## Table of computed ionisation energy, band gap and electron affinity for films that contain oxygen

We report the ionisation energy, band gap and electron affinity of 9 films that contain oxygen. Every value results from a calculation with PBE in GPAW.

```
crystal          crystal structure                   film  ionisation energy (eV)  band gap (eV)  electron affinity (eV)
K2O(0001)                      P-3                 13.6 Å                   1.669           0.22                   1.450
MgTiCu2O4(010)                C2/m                  7.6 Å                   4.658           0.54                   4.116
MgZnCdO3(11-20)               P3m1                  8.4 Å                   5.452           1.11                   4.338
GeSnO4(100)                  I-4m2                  5.9 Å                   6.428           1.16                   5.267
InBiO3(100)                   Pnma                 12.2 Å                   5.796           1.95                   3.847
Ta2O5(110)                    Cmmm                 11.1 Å                   6.513           2.37                   4.148
WO3(100)                    P4/ncc                  5.3 Å                   8.258           2.54                   5.715
MgO(100)                  P4_2/mnm                 13.9 Å                   5.484           2.97                   2.519
ZrO2(100)                        –  7 Å, O at the surface                   7.417           3.49                   3.922
```

ZrO2(100) has the largest band gap in the table (3.49 eV), and K2O(0001) has the smallest band gap (0.22 eV). The band gap and the ionisation energy follow a common trend: where the band gap is larger, the ionisation energy is usually higher too. The trend does not hold for MgO(100) and GeSnO4(100). Although the band gap of MgO(100) is larger (2.97 eV against 1.16 eV), its ionisation energy is lower (5.484 eV against 6.428 eV).